Below are calculated density, band gap, volume per atom and lattice parameter c for 7 crystals with the wurtzite structure. The method throughout is PBE+SOC, and the code is SIESTA.

```
crystal  density (g/cm³)  band gap (eV)  volume per atom (Å³)   c (Å)
CdTe                5.56          0.489                  35.9  7.5983
LiI                 3.22          4.169                  34.5  7.4886
ZnTe                5.45          1.109                  29.4  7.1140
BeTe                5.04          2.514                  22.5  6.5629
GaP                 3.94          1.278                  21.2  6.4377
CdO                 6.29          0.000                  17.0  5.7816
ZnO                 5.50          0.954                  12.3  5.2604
```

There is no crystal in this table whose place by volume per atom differs from its place by lattice parameter c. If we take only the 3 crystals that contain tellurium, the volume per atom averages 29.3 Å³. Over the remaining crystals it averages 21.2 Å³.